Calculated volume per atom and Young's modulus of crystals that contain lithium

Listed below are volume per atom and Young's modulus for 10 crystals that contain lithium. None of the values is measured, since all come from PBEsol+D3 calculations in SIESTA 5.4.2.

```
crystal,volume per atom (Å³),Young's modulus (GPa)
LiZnN (half-Heusler),9.368,193
LiInO2 (R-3m),10.809,140
LiZnAs (half-Heusler),16.464,107
LiInS2 (R-3m),18.112,102
Li2S (antifluorite),14.839,85
Li2S (Pnma),13.660,76
Li2S (P6_3/mmc),15.093,62
Li2CdSnS4 (I-42m),21.676,43
LiAsBr4 (C2/m),25.057,35
LiAsI4 (C2/m),31.548,33
```

In most cases, a larger volume per atom goes with a lower Young's modulus. One exception concerns LiZnAs and Li2S (Pnma). Of the two, LiZnAs has the larger volume per atom, at 16.464 Å³ compared with 13.660 Å³. Its Young's modulus of 107 GPa is nevertheless higher than the 76 GPa found for Li2S (Pnma).